Calculations with PBEsol in VASP 6.6.1 supplied the minimum direct gap and effective electron mass for the 7 crystals of space group Cm that contain nitrogen listed here. All structures entered the calculations already relaxed, the relaxation having been done with PBE. No calculation was needed for the mean atomic mass, which is fixed by the composition of each crystal.

\begin{tabular}{lrrr}
\hline
crystal & minimum direct gap (eV) & mean atomic mass (u) & electron mass (mₑ) \\
\hline
Y2In3BN6 & 0.449 & 51.43 & 0.152 \\
AlGa4InN6 & 1.487 & 42.06 & 0.156 \\
YAlGa4N6 & 2.059 & 39.90 & 0.213 \\
Al2Ga3InN6 & 1.613 & 38.50 & 0.182 \\
ScAlGa4N6 & 2.522 & 36.24 & 0.255 \\
Sc3AlGa2N6 & 2.373 & 32.11 & 0.318 \\
ZrTi5N4O6 & 1.638 & 30.16 & 1.205 \\
\hline
\end{tabular}

- Among these crystals, ScAlGa4N6 has the largest minimum direct gap, at 2.522 eV, and Y2In3BN6 the smallest, at 0.449 eV.
- As a rule, though not without exceptions, the effective electron mass rises with the minimum direct gap.
- One departure from the rule concerns ScAlGa4N6 and ZrTi5N4O6. Although ScAlGa4N6 has the larger minimum direct gap (2.522 eV, compared with 1.638 eV), its effective electron mass of 0.255 mₑ is smaller than the 1.205 mₑ of ZrTi5N4O6.